Below are 6 crystals of space group I4_1/amd that contain selenium with their lattice parameter c and formation energy. The values come from calculations with r2SCAN, run in GPAW 26.7.0. The mean atomic mass is fixed by the formula. It is not an output of the calculations.

```
crystal  mean atomic mass (u)    c (Å)  formation energy (eV/atom)
YVSe4                      76   7.5751                      -1.209
LiSbSe2                    72  11.4914                      -0.706
TiSe2                      69  10.6512                      -1.102
LiScSe2                    52  11.1662                      -1.805
LuVSe4                     90   7.5443                      -1.118
HfSiSe4                    87   7.8468                      -0.843
```

At 11.4914 Å, the lattice parameter c of LiSbSe2 is the largest here. The lattice parameter c of LuVSe4, 7.5443 Å, is the smallest. In general, the larger the lattice parameter c, the lower the mean atomic mass. This does not hold for LiSbSe2 and TiSe2. LiSbSe2 has the larger lattice parameter c of the two, 11.4914 Å against 10.6512 Å. Its mean atomic mass of 72 u is higher than the 69 u of TiSe2.